The table below lists the density and volume per atom of 15 crystals of space group Imma that contain oxygen, as calculated with PET-OMAD-S in UPET. The mean atomic mass listed in the table is not a result of the calculations but follows directly from the chemical formula.

```json
[
  {"crystal": "Mg2SiO4", "mean atomic mass (u)": 20.1, "density (g/cm³)": 3.4, "volume per atom (Å³)": 9.7},
  {"crystal": "Li2PdP2O7", "mean atomic mass (u)": 24.5, "density (g/cm³)": 3.2, "volume per atom (Å³)": 12.6},
  {"crystal": "ZnAlGaO4", "mean atomic mass (u)": 32.3, "density (g/cm³)": 5.4, "volume per atom (Å³)": 9.9},
  {"crystal": "MgGa2O4", "mean atomic mass (u)": 32.5, "density (g/cm³)": 5.3, "volume per atom (Å³)": 10.2},
  {"crystal": "YAlO3", "mean atomic mass (u)": 32.8, "density (g/cm³)": 5.4, "volume per atom (Å³)": 10.1},
  {"crystal": "Ca3SiO", "mean atomic mass (u)": 32.9, "density (g/cm³)": 2.7, "volume per atom (Å³)": 20.2},
  {"crystal": "Mg2SnO4", "mean atomic mass (u)": 33.0, "density (g/cm³)": 4.7, "volume per atom (Å³)": 11.6},
  {"crystal": "ZnAlInO4", "mean atomic mass (u)": 38.7, "density (g/cm³)": 5.8, "volume per atom (Å³)": 11.1},
  {"crystal": "MgZnSnO4", "mean atomic mass (u)": 38.9, "density (g/cm³)": 5.5, "volume per atom (Å³)": 11.7},
  {"crystal": "CdNiO4", "mean atomic mass (u)": 39.2, "density (g/cm³)": 4.5, "volume per atom (Å³)": 14.5},
  {"crystal": "Zn2SnO4", "mean atomic mass (u)": 44.8, "density (g/cm³)": 6.4, "volume per atom (Å³)": 11.6},
  {"crystal": "SnO2", "mean atomic mass (u)": 50.2, "density (g/cm³)": 3.9, "volume per atom (Å³)": 21.7},
  {"crystal": "WO3", "mean atomic mass (u)": 58.0, "density (g/cm³)": 7.1, "volume per atom (Å³)": 13.6},
  {"crystal": "Cd2SnO4", "mean atomic mass (u)": 58.2, "density (g/cm³)": 6.9, "volume per atom (Å³)": 14.0},
  {"crystal": "BaPbO3", "mean atomic mass (u)": 78.5, "density (g/cm³)": 8.2, "volume per atom (Å³)": 15.8}
]
```

Of the crystals in the table, SnO2 has the largest volume per atom, at 21.7 Å³, and Mg2SiO4 the smallest, at 9.7 Å³. A larger volume per atom is, for the most part, accompanied by a higher mean atomic mass. The comparison of Ca3SiO with Zn2SnO4 runs against this tendency. Although the volume per atom of Ca3SiO is larger, at 20.2 Å³ compared with 11.6 Å³, its mean atomic mass of 32.9 u is lower than the 44.8 u of Zn2SnO4. Taking separately the 3 crystals that contain aluminium, one obtains a mean volume per atom of 10.4 Å³. The other crystals give a mean of 13.9 Å³.